**Band gap and ionisation energy of films that contain selenium**

The band gap and ionisation energy in the following table were computed in VASP 6.6.1 with r2SCAN+rVV10, for 17 films that contain selenium. The crystal structures were relaxed beforehand with a different method, r2SCAN.

```
crystal,crystal structure,film,band gap (eV),ionisation energy (eV)
PbSe(110),rock salt,11.0 Å,0.26,4.588
Ca3SeS2(11-20),P-6m2,10.0 Å,2.39,4.628
GeSb2Te2Se2(10-11),R-3m,10.6 Å,0.20,4.629
SnPb2Se3(100),I4/mmm,8.6 Å,1.06,4.743
PdTeSe(11-20),P3m1,3.9 Å,0.68,4.806
ThSeO(100),P4/nmm,8.0 Å,2.15,4.877
GeSnSeS(11-20),R3m,6.0 Å,0.93,5.103
Bi2SeO2(101),I4/mmm,3.7 Å,1.92,5.262
Hg2TeSe(11-20),R3m,9.1 Å,0.87,5.320
Cd5TeSe2S2(100),I-4m2,8.6 Å,1.50,5.664
HgSe(10-10),P3_121,6.2 Å,1.26,5.740
Cd2TeSe(100),Pmn2_1,4.5 Å,2.30,5.822
CdSe(110),zinc blende,4.3 Å,2.24,5.994
MgCdSe2(11-20),R3m,10.8 Å,2.31,6.204
Mg2TeSe(11-20),–,"8 Å, Te at the surface",3.24,6.348
MgSe(11-20),–,"8 Å, Se at the surface",3.47,6.602
Mg2SeS(11-20),–,"8 Å, S at the surface",3.68,6.609
```

Of all the crystals here, Mg2SeS(11-20) has the highest ionisation energy (6.609 eV), while PbSe(110) has the lowest (4.588 eV). There is a general tendency for the ionisation energy and the band gap to rise together, though not in every case. Hg2TeSe(11-20) and Ca3SeS2(11-20) go against this. The ionisation energy of Hg2TeSe(11-20) is higher (5.320 eV against 4.628 eV), but its band gap is smaller than that of Ca3SeS2(11-20) (0.87 eV against 2.39 eV). Taking the 4 crystals that contain magnesium on their own, their ionisation energy averages 6.441 eV, against 5.167 eV for the rest. PdTeSe(11-20) and ThSeO(100) have nearly the same ionisation energy (4.806 eV and 4.877 eV), but clearly different band gaps: 0.68 eV against 2.15 eV.